### Crystals of space group Pmmm that contain nickel: Fermi velocity and degree of spin polarisation near the Fermi level

Below are 10 crystals of space group Pmmm that contain nickel with their Fermi velocity and degree of spin polarisation near the Fermi level. The values come from calculations with r2SCAN, run in VASP. Before these calculations, the structures were relaxed with PBEsol. Note on the mean atomic mass: it is taken from the formula. It was not calculated.

```
crystal,mean atomic mass (u),mean Fermi velocity (×10⁵ m/s),degree of spin polarisation (%)
CoNi2Pt,93,3.2,66.6
CoNiCu2,61,3.2,64.8
AlFeNiRh,61,3.3,64.0
Co2NiPd,71,3.4,70.0
MnFeNiPt,91,3.6,51.8
Fe2CoNi,57,3.6,67.5
CoNiPt2,127,3.6,63.9
CoNiPtRu,103,4.2,17.7
MnFeNi2,57,4.2,49.6
Mn2NiPt,91,7.3,3.0
```

The Fermi velocity and the degree of spin polarisation near the Fermi level tend to move in opposite directions. A higher Fermi velocity mostly goes with a lower degree of spin polarisation near the Fermi level. The tendency does not hold for Fe2CoNi and AlFeNiRh. The Fermi velocity of Fe2CoNi is higher (3.6 ×10⁵ m/s, against 3.3 ×10⁵ m/s for AlFeNiRh). Its degree of spin polarisation near the Fermi level is higher (67.5 %, against 64.0 %). A further exception is Co2NiPd compared with CoNiCu2. The Fermi velocity of Co2NiPd is higher, 3.4 ×10⁵ m/s compared with 3.2 ×10⁵ m/s. Yet its degree of spin polarisation near the Fermi level, 70.0 %, is higher than the 64.8 % of CoNiCu2. The 3 crystals that contain manganese have a mean degree of spin polarisation near the Fermi level of 34.8 %. The others have a mean of 59.2 %.